## Calculated values of band gaps for crystals of space group P2/m

For 11 crystals of space group P2/m, we calculated the band gaps with HSE06, using VASP. The results are given below. Structural relaxation had been carried out with r2SCAN before the present calculations. Unlike the other columns, the mean atomic mass is derived from the formula rather than calculated.

```
crystal    mean atomic mass (u)  band gap (eV)
BaSiF6                    34.93            4.1
TiCu3O4                   37.81            1.9
YSc2InN4                  43.71            1.9
Y4S3O3                    49.98            1.7
ZrHfRu2N4                 65.99            1.6
Y6ScBN8                   43.83            1.3
Sc4S3O3                   32.40            1.0
TaNbAs4                   95.59            0.0
Ti4Sb2AsP                 67.61            0.0
InBi                     161.90            0.0
ZrHfTi2N4                 52.68            0.0
```

Crystals with a higher mean atomic mass tend to have a smaller band gap. YSc2InN4 departs from this trend. Its mean atomic mass is higher than that of Sc4S3O3 (43.71 u against 32.40 u), yet its band gap is larger (1.9 eV against 1.0 eV).